# A look at minimum direct gap and effective hole mass in crystals that contain nitrogen

Using VASP 6.6.1 and rSCAN, we calculated the minimum direct gap and effective hole mass for 8 crystals that contain nitrogen, and the table shows the results. These calculations start from structures that had already been relaxed with another method, PBE.

| crystal | minimum direct gap (eV) | hole mass (mₑ) |
|---|---|---|
| ZnSiN2 (Pna2_1) | 3.97 | 1.2 |
| Hf3N2O3 (Cmcm) | 3.89 | 1.0 |
| Si3Ge3N8 (R-3m) | 3.10 | 0.8 |
| ScGaN2 (P3m1) | 2.57 | 2.5 |
| ZnGeN2 (Pna2_1) | 2.05 | 0.5 |
| ScInN2 (P-3m1) | 1.56 | 0.4 |
| GaIn2BN4 (Cm) | 0.62 | 0.3 |
| GaInN2 (P3m1) | 0.54 | 0.2 |

Here effective hole mass and minimum direct gap go hand in hand. Where the effective hole mass is larger, the minimum direct gap is usually larger too. Not every crystal fits. ScGaN2 has an effective hole mass of 2.5 mₑ and Hf3N2O3 one of 1.0 mₑ, so the effective hole mass of ScGaN2 is larger. Yet the minimum direct gap of ScGaN2 is smaller: 2.57 eV against 3.89 eV. The 3 crystals that contain indium have a mean effective hole mass of 0.3 mₑ, compared with 1.2 mₑ for the rest.